Below are 10 crystals of space group R3m that contain phosphorus. For each one, the table shows the bulk modulus, elastic constant C11 and Debye temperature that come out of our MACE-MPA-0+D3(BJ) calculations in MACE.

| crystal | bulk modulus (GPa) | C11 (GPa) | elastic Debye temperature (K) |
|---|---|---|---|
| Al2AsP | 96.14 | 156.2 | 421 |
| Ga3BP4 | 95.18 | 152.1 | 415 |
| CuSiPS | 95.06 | 127.4 | 350 |
| Al5As3P2 | 93.17 | 151.5 | 407 |
| Al2GaIn4P7 | 81.63 | 136.0 | 342 |
| Ga2AsP | 80.75 | 142.6 | 350 |
| Ga4InP5 | 79.84 | 136.8 | 358 |
| In2AsP | 64.90 | 105.3 | 239 |
| Al4GaSb4P | 64.15 | 104.5 | 277 |
| AgBiPI | 42.06 | 62.0 | 122 |

Al2AsP has the highest Debye temperature in the table, 421 K, and AgBiPI has the lowest, 122 K. Debye temperature and elastic constant C11 tend to move together here: a higher Debye temperature usually comes with a higher elastic constant C11. CuSiPS breaks this: its Debye temperature is 350 K against 342 K for Al2GaIn4P7, so it has the higher Debye temperature, yet its elastic constant C11 of 127.4 GPa is lower than the 136.0 GPa of Al2GaIn4P7. Al2AsP 421 K, Ga2AsP 350 K, In2AsP 239 K: we swap one element for the next one down its group, and the Debye temperature goes down at every step. These results leave open whether every crystal in the list can be made, and some of them exist only on paper.